Mean nearest-neighbour distance, ionisation energy and minimum direct gap of films that contain lutetium: calculated values

This table collects mean nearest-neighbour distance, ionisation energy and minimum direct gap for 6 films that contain lutetium, all obtained from PBEsol calculations in the unnamed code.

```
crystal               crystal structure                     film  mean nearest-neighbour distance (Å)  ionisation energy (eV)  minimum direct gap (eV)
Lu4S5O(100)                          C2                    9.8 Å                                 2.36                   5.626                    2.647
Ba3Lu2O6(101)                    I4/mmm                    8.4 Å                                 2.23                   4.164                    2.727
Lu2Si2O7(110)                      C2/m                   15.8 Å                                 1.73                   6.625                    4.103
Lu2Tl5Bi3Te10(11-20)                  –  11 Å, Lu at the surface                                 3.05                   4.478                    0.745
Lu2Se3(010)                        Immm                   11.0 Å                                 2.70                   5.591                    1.379
LaLuY2O6(11-20)                    P3m1                    7.4 Å                                 2.18                   4.263                    2.901
```

Ranking the crystals by minimum direct gap reverses their ranking by mean nearest-neighbour distance exactly. The mean nearest-neighbour distance is largest for Lu2Tl5Bi3Te10(11-20), at 3.05 Å, and smallest for Lu2Si2O7(110), at 1.73 Å.